Results for crystals that contain silicon: formation energies

Here we turn to 13 crystals that contain silicon. Their formation energies, as listed in the table, come from calculations with PBE performed in CP2K. The mean atomic mass is not a calculated result. It follows directly from the chemical formula.

```
crystal        structure  formation energy (eV/atom)  mean atomic mass (u)
Zr2Pt2SiGe3           Pm                      -0.587                 102.3
NiRuSi4             C2/m                      -0.357                  45.4
CoNi2Pt2Si4         P3m1                      -0.321                  75.4
CoSi            P6_3/mmc                       0.166                  43.5
Ga3Pd4Si              R3                      -0.585                  82.9
WMoSi4            P4/nmm                      -0.423                  65.4
Sr2SiCO6             R32                      -2.468                  31.1
NbWSi2Ge2           Cmmm                      -0.204                  79.7
Mo3Si4Ge2           C2/m                      -0.315                  60.6
TiSiO4               I-4                      -2.851                  23.3
PtSi         zinc blende                      -0.350                 111.6
Co2Pt2Si3Ge           Pm                      -0.519                  83.1
CaZrGa2Si2          Imm2                      -0.383                  54.5
```

Across these crystals, mean atomic mass and formation energy appear to vary independently of one another.